This table gives calculated band gaps of 13 crystals that contain magnesium. The calculations were done with SCAN in VASP 6.6.1. The geometries come from a prior relaxation with rev-vdW-DF2. Mean atomic masses are taken from the formulas, not from the calculations.

```
crystal            mean atomic mass (u)  band gap (eV)
MgCuO2 (P4mm)                     29.96          0.000
MgGe2SnSe5 (P3m1)                 75.90          0.000
MgPbS2 (P-6m2)                    73.91          0.000
MgGe2SnTe5 (P3m1)                102.92          0.000
MgGe2SnS5 (P3m1)                  49.84          0.173
Mg2CdSnO4 (Pmm2)                  42.97          0.388
Mg2CdSnS4 (Pmm2)                  51.00          0.729
MgGeTeSe (P-6m2)                  75.88          0.783
MgSnS2 (P4mm)                     51.78          0.993
MgGeO2 (P4mm)                     32.23          1.093
MgSn3O4 (P4mm)                    55.55          1.327
MgPbO2 (P4mm)                     65.88          1.917
MgSnO2 (P4mm)                     43.75          2.070
```

The mean band gap is 1.133 eV among the 6 crystals that contain oxygen and 0.383 eV among the others. Knowing the band gap of a crystal in this table says little about its mean atomic mass.